## Computed elastic constant C44, transverse speed of sound and Poisson's ratio for crystals of space group P3m1

I computed the elastic constant C44, transverse speed of sound and Poisson's ratio of 16 crystals of space group P3m1 at the PBEsol level with VASP, and the table below summarizes the values.

| crystal | C44 (GPa) | transverse speed of sound (km/s) | Poisson's ratio |
|---|---|---|---|
| AlB2SbP2 | 64 | 4.34 | 0.223 |
| Al2GaIn3N6 | 59 | 3.49 | 0.305 |
| GaIn2N3 | 52 | 3.03 | 0.316 |
| MgGeSnS3 | 50 | 3.02 | 0.266 |
| Zn2Be2SeS3 | 37 | 3.34 | 0.277 |
| LuZnAgP2 | 36 | 2.46 | 0.299 |
| Al4AsP3 | 34 | 3.95 | 0.281 |
| Zn3BeS4 | 32 | 3.13 | 0.301 |
| Al4As3P | 32 | 3.41 | 0.278 |
| AlInP2 | 30 | 3.16 | 0.290 |
| Zn6TeSe3S2 | 25 | 2.39 | 0.306 |
| Zn3CdS4 | 23 | 2.51 | 0.329 |
| Zn3CdSe4 | 19 | 2.07 | 0.329 |
| AlIn2Bi3 | 14 | 1.53 | 0.315 |
| Mg6TeS5 | 13 | 2.54 | 0.363 |
| Mg3Zn2CdTe6 | 12 | 1.74 | 0.343 |

The Poisson's ratio ranges from 0.223 for AlB2SbP2 to 0.363 for Mg6TeS5. There is a general tendency for the Poisson's ratio to be lower when the elastic constant C44 is higher. This does not hold for GaIn2N3 and AlInP2. Although the elastic constant C44 of GaIn2N3 is higher (52 GPa compared with 30 GPa), its Poisson's ratio of 0.316 is higher than the 0.290 of AlInP2. I find a mean Poisson's ratio of 0.337 for the 3 crystals that contain tellurium, and 0.293 for the rest.